This table lists the density of states near the Fermi level and maximum atomic spin moment of 11 point defects in crystals that contain iron, calculated with HSE06 in the unnamed code. These calculations start from structures that were relaxed with PBEsol beforehand.

```
crystal   crystal structure                                              defect  DOS within 0.4 eV of the Fermi level (states/eV per atom)  max. spin moment of an atom (μB)
Fe2Co3Ge              P-3m1                          Ni-doped, cell of 36 atoms                                                       0.10                              3.33
FeCo2Si             Heusler                          Rh-doped, cell of 32 atoms                                                       0.11                              3.34
FeNi3            Cu3Au type                          Ru-doped, cell of 32 atoms                                                       0.19                              3.50
FeNiPt2              P4/mmm                                              25% Co                                                       0.26                              3.71
Fe5SiB2              I4/mcm                          Al-doped, cell of 32 atoms                                                       0.28                              2.80
Fe6Ge2B               P-62m                        Ge vacancy, cell of 26 atoms                                                       0.31                              2.96
Fe3Ge              P6_3/mmc                          Co-doped, cell of 24 atoms                                                       0.34                              2.92
Fe11Si5               Pm-3m                          Ni-doped, cell of 32 atoms                                                       0.37                              2.97
FePd3            Cu3Au type                          Ru-doped, cell of 32 atoms                                                       0.38                              3.82
Fe                      fcc            far pair of Ir dopants, cell of 27 atoms                                                       0.50                              3.01
Zr6Al2Fe              P-62m  Fe-on-Zr antisite (13-fold site), cell of 27 atoms                                                       0.72                              3.40
```

- Knowing the density of states near the Fermi level of a crystal here doesn't tell you much about its maximum atomic spin moment.
- At 3.82 μB, the maximum atomic spin moment of Ru-doped FePd3 is the largest maximum atomic spin moment here. The smallest maximum atomic spin moment is that of Al-doped Fe5SiB2, at 2.80 μB.
- On average, the maximum atomic spin moment is 3.04 μB for the 3 crystals that contain silicon and 3.33 μB for the rest.